The table below lists the band gap, lattice parameter c and mean nearest-neighbour distance of 10 crystals of space group I-42m, all calculated with N12 in VASP 6.6.1.

```
crystal     band gap (eV)   c (Å)  mean nearest-neighbour distance (Å)
MgAu2GeSe4          0.000  11.780                               2.4732
CdCu2SnTe4          0.000  12.292                               2.6338
Cu2HgSbS4           0.000  11.068                               2.3563
MgAg2GeSe4          0.275  12.081                               2.4671
MgCu2GeSe4          0.308  11.039                               2.4181
LiCu2SbS4           0.535  10.551                               2.3143
NaCu2SbS4           0.681  10.177                               2.3685
ZnCu2GeS4           0.853  10.586                               2.2568
Ca2InAgSe4          1.405  12.280                               2.6576
Li2MgGeSe4          1.750  11.652                               2.4262
```

Ca2InAgSe4 stands out with the largest mean nearest-neighbour distance, 2.6576 Å, whereas the smallest value, 2.2568 Å, is found for ZnCu2GeS4. On the whole, crystals with a larger mean nearest-neighbour distance also tend to have a larger lattice parameter c, although the trend is not without exceptions. A counterexample is NaCu2SbS4, whose mean nearest-neighbour distance (2.3685 Å) is larger than that of ZnCu2GeS4 (2.2568 Å) but whose lattice parameter c (10.177 Å) is smaller than the value for ZnCu2GeS4 (10.586 Å). Replacing one element by its heavier group neighbours raises the mean nearest-neighbour distance at each step: MgCu2GeSe4 2.4181 Å, MgAg2GeSe4 2.4671 Å, MgAu2GeSe4 2.4732 Å. Some of these crystals exist only on paper, and calculations like these do not show which of them can be made.